## Point defects in crystals that contain phosphorus: distance to the site's neighbours and substitution energy

The following table gathers calculated distance to the site's neighbours and substitution energy for 9 point defects in crystals that contain phosphorus. The calculations were performed in Quantum ESPRESSO 7.5 at the PBE level.

```
crystal,crystal structure,defect,mean distance to neighbours (Å),substitution energy (eV)
Li2CuP,P6_3/mmc,"Pb-doped, cell of 32 atoms",2.9135,2.94
In6AsP5,P3m1,"Se-doped, cell of 36 atoms",2.7715,0.08
GaIn2As2P,P3m1,"Pb-doped, cell of 24 atoms",2.7330,1.12
Al4As3P,P-43m,"Sn-doped, cell of 32 atoms",2.6756,1.88
AlInP2,R3m,"Sn-doped, cell of 28 atoms",2.5763,1.16
GaInP2,P3m1,"Cd-doped, cell of 36 atoms",2.5343,0.87
InBP2,P-4m2,"Ge-doped, cell of 32 atoms",2.5026,-0.13
Al2AsP,R3m,"Zn-doped, cell of 32 atoms",2.4596,1.17
Ga3In3As4P2,C222,"C-doped, cell of 24 atoms",2.1544,3.02
```

The substitution energy is highest for C-doped Ga3In3As4P2, with 3.02 eV, and lowest for Ge-doped InBP2, with −0.13 eV. No evident connection between the distance to the site's neighbours and the substitution energy emerges from these values. The 6 crystals that contain indium have a mean substitution energy of 1.02 eV, the remainder one of 2.00 eV. In what follows the defects carry no charge, and the pure elements serve as the reference for atoms added or removed.